Computed density and mean nearest-neighbour distance of crystals that contain titanium

For 10 crystals that contain titanium, we calculated the density and mean nearest-neighbour distance with SevenNet-0, using SevenNet 0.13.0. The results are collected in the table. The mean atomic mass in the table is not a result of the calculations. It follows directly from the chemical formula.

| crystal | structure | mean atomic mass (u) | density (g/cm³) | mean nearest-neighbour distance (Å) |
|---|---|---|---|---|
| TiV2W | Heusler | 83.40 | 9.34 | 2.681 |
| Hf4TiCN4 | R3m | 82.99 | 12.09 | 2.225 |
| TiAl2Ir | I-4m2 | 73.51 | 8.17 | 2.757 |
| HfTiPC | P4/mmm | 67.34 | 7.64 | 2.422 |
| HfTiN2 | Pmmn | 63.59 | 9.84 | 2.166 |
| HfTiC2 | R-3m | 62.59 | 9.08 | 2.237 |
| HfTiO4 | P2_1/c | 48.39 | 6.87 | 1.988 |
| HfTiO4 | P2_12_12_1 | 48.39 | 6.61 | 1.959 |
| Ti3TaC4 | Pm-3m | 46.57 | 7.38 | 2.188 |
| BaCaTi2O6 | I-42m | 36.91 | 4.95 | 2.119 |

On the whole, the mean nearest-neighbour distance rises with the mean atomic mass: where the mean atomic mass is higher, the mean nearest-neighbour distance is mostly larger too. Hf4TiCN4 and HfTiPC go against this tendency. The mean atomic mass is 82.99 u for Hf4TiCN4 and 67.34 u for HfTiPC, so it is higher for Hf4TiCN4, but the mean nearest-neighbour distance of Hf4TiCN4 is smaller: 2.225 Å compared with 2.422 Å. Of all crystals in the table, TiAl2Ir has the largest mean nearest-neighbour distance (2.757 Å), and HfTiO4 (P2_12_12_1) has the smallest mean nearest-neighbour distance (1.959 Å). Whether all of these crystals can be made is not something these calculations can show. Some exist only as computed structures.